## Calculated values of work function and density of states near the Fermi level across films that contain carbon

The table below lists the work function and density of states near the Fermi level of 6 films that contain carbon, calculated with rSCAN in GPAW. All structures were first relaxed with PBEsol and then used unchanged in the calculations.

```
crystal	crystal structure	film	work function (eV)	DOS within 0.2 eV of the Fermi level (states/eV per atom)
CsC8(10-10)	P6/mmm	8.6 Å	2.98	0.509
TiNbC2(11-20)	R-3m	4.6 Å	3.95	0.471
TiC(110)	rock salt	9.1 Å	3.93	0.334
Si3Sn2C(010)	Imm2	17.7 Å	4.53	0.191
Si2GeC(110)	Pmn2_1	9.2 Å	4.44	0.179
ZrC(001)	rock salt	14.0 Å	4.12	0.151
```

As a rule, though not in every case, the density of states near the Fermi level is lower where the work function is larger. Si3Sn2C(010) and ZrC(001) go against this tendency. Si3Sn2C(010) has the larger work function (4.53 eV against 4.12 eV), yet its density of states near the Fermi level is higher (0.191 states/eV per atom against 0.151 states/eV per atom). Si3Sn2C(010) tops the table for work function with 4.53 eV, while CsC8(10-10) comes last with 2.98 eV.